Table: density and mean nearest-neighbour distance of crystals that contain magnesium

For 8 crystals that contain magnesium, we calculated the density and mean nearest-neighbour distance with PBE+U, using Quantum ESPRESSO. The results are collected in the following table. No calculation is involved in the mean atomic mass. It is fixed by the formula.

```
crystal                    density (g/cm³)  mean atomic mass (u)  mean nearest-neighbour distance (Å)
MgZnRh4O8 (F-43m)                      6.5                 44.95                                 2.04
MgRh2O4 (spinel)                       6.1                 42.02                                 2.04
MgTi2PbO6 (I4mm)                       5.1                 42.32                                 1.94
MgZnCd2Se2S2 (Fmm2)                    4.4                 67.07                                 2.48
Mg3ZnO4 (Pm-3m)                        4.3                 25.29                                 2.14
MgZnO2 (P3m1)                          4.1                 30.42                                 1.99
MgZnO2 (Pmn2_1)                        4.1                 30.42                                 1.99
MgTiO3 (cubic perovskite)              3.5                 24.03                                 2.08
```

In most cases, the crystal with the higher density also has the higher mean atomic mass. An exception: MgRh2O4 has a density of 6.1 g/cm³ and MgZnCd2Se2S2 one of 4.4 g/cm³, so the density of MgRh2O4 is higher. Even so, the mean atomic mass of MgRh2O4 (42.02 u) is lower than that of MgZnCd2Se2S2 (67.07 u). The density of MgZnCd2Se2S2 is lower than that of MgRh2O4, despite its heavier atoms. Its atoms take up more room (25.5 Å³ against 11.5 Å³ per atom), and since density is mean atomic mass divided by volume per atom, this is what decides it. MgZnRh4O8 has the highest density of all entries (6.5 g/cm³), while MgTiO3 has the lowest (3.5 g/cm³).